Below are 7 crystals of space group Pm. Their mean nearest-neighbour distance, degree of spin polarisation near the Fermi level, density and net spin moment per atom come from calculations with PBE in VASP 6.6.1.

| crystal | mean nearest-neighbour distance (Å) | degree of spin polarisation (%) | density (g/cm³) | net moment per atom (μB) |
|---|---|---|---|---|
| Co2Pd4SiGe2 | 2.397 | 42.9 | 9.24 | 0.2 |
| TiInH2O4 | 1.431 | 92.2 | 4.92 | 0.1 |
| VCoPt2Si4 | 2.400 | 34.2 | 8.94 | 0.2 |
| AlFe3Mo3Ge | 2.590 | 2.2 | 8.27 | 0.8 |
| Fe2CoNiB4 | 1.960 | 55.8 | 7.17 | 0.2 |
| Fe3Ni3AsP2 | 2.272 | 66.0 | 7.70 | 0.4 |
| Fe3Mo3GeSn | 2.594 | 9.9 | 9.06 | 0.8 |

Crystals with a higher density mostly have a larger mean nearest-neighbour distance as well. This is a trend, not a strict rule. Co2Pd4SiGe2 does not fit the trend when compared with AlFe3Mo3Ge. It has the higher density of the two (9.24 g/cm³ and 8.27 g/cm³). However, its mean nearest-neighbour distance is smaller (2.397 Å and 2.590 Å). The density is highest for Co2Pd4SiGe2, at 9.24 g/cm³. It is lowest for TiInH2O4, at 4.92 g/cm³.